Films with (11-20) faces that contain oxygen compared by minimum direct gap and ionisation energy

This table covers 15 films with (11-20) faces that contain oxygen. Its columns hold the minimum direct gap and ionisation energy, which we obtain from r2SCAN calculations in the unnamed plane-wave code.

| crystal | crystal structure | film | minimum direct gap (eV) | ionisation energy (eV) |
|---|---|---|---|---|
| CdHClO(11-20) | P6_3mc | 3.7 Å | 4.03 | 7.8 |
| MgSiO3(11-20) | R-3 | 4.7 Å | 4.55 | 6.9 |
| RbBrO3(11-20) | R3m | 9.2 Å | 4.71 | 6.9 |
| CdSnO3(11-20) | R-3 | 5.5 Å | 1.86 | 6.9 |
| NaTaO3(11-20) | R3c | 5.5 Å | 4.48 | 6.1 |
| MgHfIn2O6(11-20) | P-3m1 | 7.0 Å | 2.34 | 6.0 |
| InGaZnO4(11-20) | R3m | 5.0 Å | 1.62 | 5.9 |
| MgCd2O3(11-20) | P3m1 | 3.5 Å | 2.16 | 5.7 |
| Y2ScAlO6(11-20) | P-6m2 | 7.1 Å | 3.71 | 5.3 |
| In2CO(11-20) | P3m1 | 3.7 Å | 1.03 | 5.3 |
| Ga2CO(11-20) | R3m | 8.2 Å | 0.40 | 4.9 |
| MgZnO2(11-20) | R-3m | 7.5 Å | 1.31 | 4.9 |
| InCuO2(11-20) | R-3m | 8.4 Å | 0.46 | 4.5 |
| ScInCu2O4(11-20) | P-3m1 | 4.9 Å | 0.75 | 4.3 |
| NaCoO2(11-20) | R-3m | 5.8 Å | 0.63 | 3.6 |

Of all entries, CdHClO(11-20) shows the highest ionisation energy (7.8 eV), while NaCoO2(11-20) shows the lowest ionisation energy (3.6 eV). Where the minimum direct gap is larger, the ionisation energy tends to be higher too. The tendency fails for Y2ScAlO6(11-20) against CdSnO3(11-20): the minimum direct gap of Y2ScAlO6(11-20) is larger (3.71 eV versus 1.86 eV), and still its ionisation energy is lower (5.3 eV versus 6.9 eV). Splitting the table, we find a mean ionisation energy of 6.8 eV among the 3 crystals that contain cadmium and 5.4 eV among the remaining ones.